The following table gives the surface energy and mean nearest-neighbour distance of 14 films that contain nitrogen, as calculated with SevenNet-l3i5 in SevenNet 0.13.0.

| crystal | crystal structure | film | surface energy (J/m²) | mean nearest-neighbour distance (Å) |
|---|---|---|---|---|
| SiGeN2O(010) | Cc | 11.3 Å | 1.83 | 1.693 |
| ZnSiN2(11-20) | P3m1 | 7.7 Å | 1.01 | 1.784 |
| Nb3VN4(11-20) | P-6m2 | 4.4 Å | 1.56 | 2.024 |
| Ti2NO(11-20) | R-3m | 9.0 Å | 1.91 | 2.028 |
| Hf3CN2(001) | Immm | 4.8 Å | 2.20 | 2.207 |
| Ti2CN(010) | C2/m | 7.5 Å | 2.92 | 2.053 |
| Hf2NbN3(001) | Immm | 4.7 Å | 2.63 | 2.198 |
| ScAlN2(110) | P4/mmm | 8.6 Å | 0.81 | 2.080 |
| ZrTiN2(010) | C2/m | 4.7 Å | 2.40 | 2.097 |
| VMnN2(11-20) | R-3m | 5.8 Å | 1.34 | 1.909 |
| Ti2NbCN2(001) | Immm | 4.6 Å | 2.16 | 2.099 |
| V8N(100) | P4_2/mnm | 8.6 Å | 2.54 | 2.194 |
| TaN(11-20) | WC type | 7.3 Å | 2.57 | 2.146 |
| GeSn2N4(010) | P2_1/m | 6.6 Å | 1.44 | 1.916 |

The largest mean nearest-neighbour distance in the table was found for Hf3CN2(001) (2.207 Å), the smallest for SiGeN2O(010) (1.693 Å). A tendency was apparent for the mean nearest-neighbour distance to be larger in crystals whose surface energy was higher. This did not hold for SiGeN2O(010) and ScAlN2(110). The surface energy of SiGeN2O(010), 1.83 J/m², exceeded that of ScAlN2(110), 0.81 J/m², but the mean nearest-neighbour distance of SiGeN2O(010) was smaller, at 1.693 Å against 2.080 Å. Ti2CN(010) and Hf3CN2(001) also departed from the tendency: the surface energy of Ti2CN(010) was higher (2.92 J/m² compared with 2.20 J/m²), but its mean nearest-neighbour distance (2.053 Å) was smaller than the mean nearest-neighbour distance of Hf3CN2(001) (2.207 Å).